### Data brief: band gap, density and lattice parameter a of crystals of space group P-4m2 that contain nitrogen

Calculations with WC in SIESTA gave the band gap, density and lattice parameter a of 7 crystals of space group P-4m2 that contain nitrogen, which are listed in the table. The mean atomic mass column followed directly from each formula and was not calculated.

```
crystal,mean atomic mass (u),band gap (eV),density (g/cm³),a (Å)
In4Sb3N,104.8,0.000,6.0,4.36
In2PN,68.7,0.000,5.6,3.88
GaInN2,53.1,0.314,6.5,3.36
YGaN2,46.7,0.367,5.3,3.48
ScGaN2,35.7,1.916,4.6,3.33
GaAlN2,31.2,2.855,4.7,3.15
B2AsN,27.6,0.000,4.8,2.99
```

Across the table, the lattice parameter a ranged from 2.99 Å for B2AsN to 4.36 Å for In4Sb3N. Where the lattice parameter a was larger, the mean atomic mass was usually higher too.

An exception appeared between YGaN2 and GaInN2. The lattice parameter a was 3.48 Å for YGaN2 and 3.36 Å for GaInN2, but the mean atomic mass was 46.7 u and 53.1 u, so the mean atomic mass of YGaN2 was lower. The 3 crystals that contain indium had a mean lattice parameter a of 3.87 Å. The others had a mean of 3.24 Å.